We start from a table of 6 crystals of space group Cc. For each one it gives the transverse speed of sound, bulk modulus, lattice parameter c and shear modulus, as calculated with Stillinger-Weber in LAMMPS 22 Jul 2025.

```
crystal,transverse speed of sound (km/s),bulk modulus (GPa),c (Å),shear modulus (GPa)
ZnCd3HgSe5,2.137,55.9,7.31,28.30
Zn4Te3S,2.294,75.3,8.04,28.30
Hg2SeS,1.631,59.4,8.08,21.29
Zn3CdHgTe5,1.732,48.4,7.66,18.78
ZnCdHgTe3,1.643,45.5,7.77,17.84
ZnHg2Te3,1.475,45.6,7.75,16.07
```

In this set, no crystal has a bulk modulus above that of Zn4Te3S (75.3 GPa), and none has one below that of ZnCdHgTe3 (45.5 GPa). On the whole, a higher shear modulus goes with a higher bulk modulus in this table. Not every pair follows this. Although ZnCd3HgSe5 has a higher shear modulus than Hg2SeS (28.30 GPa against 21.29 GPa), its bulk modulus is lower (55.9 GPa against 59.4 GPa). If we separate the 3 crystals that contain cadmium from the rest, the mean bulk modulus is 49.9 GPa for the first group and 60.1 GPa for the second.